Using the unnamed code, we computed the lattice parameter a and minimum direct gap of 8 crystals of space group P3m1 that contain bromine at the PBEsol level. The results are listed in the table.

| crystal | a (Å) | minimum direct gap (eV) |
|---|---|---|
| LiCuHBr | 3.3633 | 1.53 |
| LiCuBrCl | 3.8722 | 1.27 |
| Li2BrCl | 4.0085 | 5.03 |
| CuAgBr2 | 4.0458 | 0.35 |
| Cu2IBr | 4.0778 | 0.57 |
| Cd2H2BrClO2 | 3.6970 | 1.59 |
| LiCuBrF | 4.1062 | 0.81 |
| LiCuIBr | 4.2021 | 1.72 |

We find no evident connection between the minimum direct gap and the lattice parameter a for this set of crystals. Among the crystals considered, LiCuIBr has the largest lattice parameter a (4.2021 Å), whereas LiCuHBr has the smallest lattice parameter a (3.3633 Å).

It should be kept in mind that such calculations do not establish whether every one of these crystals can be synthesised, and several exist only on paper.